The table below gives the mean nearest-neighbour distance, surface energy and ionisation energy of 17 films with (100) faces, as calculated with r2SCAN in VASP 6.6.1.

```json
[
  {"crystal": "KMgBi(100)", "crystal structure": "P4/nmm", "film": "4.9 Å", "mean nearest-neighbour distance (Å)": 3.052, "surface energy (J/m²)": 0.39, "ionisation energy (eV)": 3.09},
  {"crystal": "TaNO(100)", "crystal structure": "P2_1/c", "film": "9.8 Å", "mean nearest-neighbour distance (Å)": 1.982, "surface energy (J/m²)": 1.52, "ionisation energy (eV)": 7.09},
  {"crystal": "Cd5Se2S3(100)", "crystal structure": "I-4m2", "film": "6.3 Å", "mean nearest-neighbour distance (Å)": 2.531, "surface energy (J/m²)": 0.45, "ionisation energy (eV)": 5.92},
  {"crystal": "SiGeO4(100)", "crystal structure": "P2_1", "film": "4.3 Å", "mean nearest-neighbour distance (Å)": 1.644, "surface energy (J/m²)": 0.58, "ionisation energy (eV)": 8.67},
  {"crystal": "BPS4(100)", "crystal structure": "I-4", "film": "7.9 Å", "mean nearest-neighbour distance (Å)": 1.933, "surface energy (J/m²)": 0.65, "ionisation energy (eV)": 5.78},
  {"crystal": "Sc2GeTe4(100)", "crystal structure": "I-4m2", "film": "8.7 Å", "mean nearest-neighbour distance (Å)": 2.800, "surface energy (J/m²)": 0.30, "ionisation energy (eV)": 4.85},
  {"crystal": "GeSnO4(100)", "crystal structure": "I-4m2", "film": "7.8 Å", "mean nearest-neighbour distance (Å)": 1.885, "surface energy (J/m²)": 0.97, "ionisation energy (eV)": 7.02},
  {"crystal": "RbO(100)", "crystal structure": "Immm", "film": "6.2 Å", "mean nearest-neighbour distance (Å)": 2.152, "surface energy (J/m²)": 0.48, "ionisation energy (eV)": 2.12},
  {"crystal": "GaB2N3(100)", "crystal structure": "Imm2", "film": "6.8 Å", "mean nearest-neighbour distance (Å)": 1.583, "surface energy (J/m²)": 1.69, "ionisation energy (eV)": 5.93},
  {"crystal": "GeO2(100)", "crystal structure": "rutile", "film": "4.4 Å", "mean nearest-neighbour distance (Å)": 1.816, "surface energy (J/m²)": 1.18, "ionisation energy (eV)": 9.02},
  {"crystal": "Cd5Te4Se(100)", "crystal structure": "I-4m2", "film": "9.1 Å", "mean nearest-neighbour distance (Å)": 2.742, "surface energy (J/m²)": 0.27, "ionisation energy (eV)": 5.59},
  {"crystal": "ZnSn2O3(100)", "crystal structure": "C2/m", "film": "8.9 Å", "mean nearest-neighbour distance (Å)": 2.045, "surface energy (J/m²)": 0.46, "ionisation energy (eV)": 5.10},
  {"crystal": "GaTlSe2(100)", "crystal structure": "I4/mcm", "film": "8.0 Å", "mean nearest-neighbour distance (Å)": 2.630, "surface energy (J/m²)": 0.20, "ionisation energy (eV)": 6.10},
  {"crystal": "AlGa4Sb5(100)", "crystal structure": "Imm2", "film": "8.7 Å", "mean nearest-neighbour distance (Å)": 2.646, "surface energy (J/m²)": 0.59, "ionisation energy (eV)": 4.81},
  {"crystal": "CdHg4S5(100)", "crystal structure": "Imm2", "film": "6.2 Å", "mean nearest-neighbour distance (Å)": 2.502, "surface energy (J/m²)": 0.32, "ionisation energy (eV)": 5.81},
  {"crystal": "SrBrF(100)", "crystal structure": "P4/nmm", "film": "6.3 Å", "mean nearest-neighbour distance (Å)": 2.690, "surface energy (J/m²)": 0.58, "ionisation energy (eV)": 5.67},
  {"crystal": "NaAlGe(100)", "crystal structure": "P4/nmm", "film": "8.3 Å", "mean nearest-neighbour distance (Å)": 2.716, "surface energy (J/m²)": 0.65, "ionisation energy (eV)": 3.32}
]
```

The ionisation energy is highest for GeO2(100) (9.02 eV) and lowest for RbO(100) (2.12 eV). The ionisation energy and the mean nearest-neighbour distance broadly run in opposite directions: the crystals with a higher ionisation energy mostly have a smaller mean nearest-neighbour distance.

This does not hold for Cd5Te4Se(100) and RbO(100). The ionisation energy of Cd5Te4Se(100) is higher (5.59 eV against 2.12 eV), but its mean nearest-neighbour distance is larger, at 2.742 Å against 2.152 Å. Although their ionisation energies are nearly the same, 5.92 eV for Cd5Se2S3(100) and 5.93 eV for GaB2N3(100), the two differ clearly in mean nearest-neighbour distance: 2.531 Å for Cd5Se2S3(100), 1.583 Å for GaB2N3(100).